## Worked example: maximum shift of a host atom, defect formation energy and density of states near the Fermi level of niobium vacancies

This exercise uses 8 niobium vacancies. Their maximum shift of a host atom, defect formation energy and density of states near the Fermi level come from calculations with PBE in VASP.

| crystal | crystal structure | defect | max. shift of a host atom (Å) | defect formation energy (eV) | DOS within 0.4 eV of the Fermi level (states/eV per atom) |
|---|---|---|---|---|---|
| TaNbN2 | Cm | Nb vacancy (site 1 of 2), cell of 23 atoms | 0.155 | 3.16 | 0.22 |
| TaNbC2 | P-6m2 | Nb vacancy, cell of 31 atoms | 0.171 | 6.12 | 0.32 |
| Nb2AlC | P6_3/mmc | Nb vacancy, cell of 31 atoms | 0.079 | 3.97 | 0.40 |
| ZrNbCN | P4/mmm | Nb vacancy, cell of 31 atoms | 0.138 | 2.75 | 0.35 |
| Nb5Si3 | P6_3/mcm | Nb vacancy (15-fold site), cell of 31 atoms | 0.177 | 2.92 | 0.64 |
| Ta2NbSi6 | C222 | Nb vacancy, cell of 35 atoms | 0.155 | 3.74 | 0.31 |
| NbC | rock salt | Nb vacancy, cell of 31 atoms | 0.061 | 4.72 | 0.35 |
| NbMn2Al | Heusler | Nb vacancy, cell of 31 atoms | 0.102 | 2.88 | 0.75 |

Sort the crystals by density of states near the Fermi level. The maximum shift of a host atom then rises and falls without a clear trend. The mean maximum shift of a host atom is 0.160 Å for the 3 crystals that contain tantalum. For the others it is 0.111 Å.

The energies below are for neutral defects, with atoms exchanged with the pure elements.